For 9 single layers, the table gives the mean nearest-neighbour distance, maximum atomic spin moment and electron affinity as calculated with PBE in GPAW.

| crystal | mean nearest-neighbour distance (Å) | max. spin moment of an atom (μB) | electron affinity (eV) |
|---|---|---|---|
| CrSiTe3 | 2.54 | 2.9 | 4.452 |
| CrGeTe3 | 2.61 | 2.9 | 4.590 |
| CrMoGe2Te6 | 2.62 | 2.9 | 4.799 |
| CrCl3 | 2.36 | 2.7 | 4.911 |
| CrPS4 | 2.12 | 2.7 | 4.968 |
| CrMoGe2Se6 | 2.45 | 2.9 | 4.997 |
| NiPS3 | 2.14 | 1.3 | 5.236 |
| CoI2 | 2.79 | 2.3 | 5.344 |
| CoCl2 | 2.44 | 2.5 | 5.889 |

A larger electron affinity is, for the most part, accompanied by a smaller maximum atomic spin moment. CrMoGe2Se6 and CrCl3 go against this tendency: CrMoGe2Se6 has the larger electron affinity of the two (4.997 eV against 4.911 eV), yet its maximum atomic spin moment, 2.9 μB, is larger than that of CrCl3, 2.7 μB. Taking the 6 crystals that contain chromium as a group, their mean electron affinity is 4.786 eV, against 5.490 eV for all others. The electron affinity ranges from 4.452 eV for CrSiTe3 to 5.889 eV for CoCl2.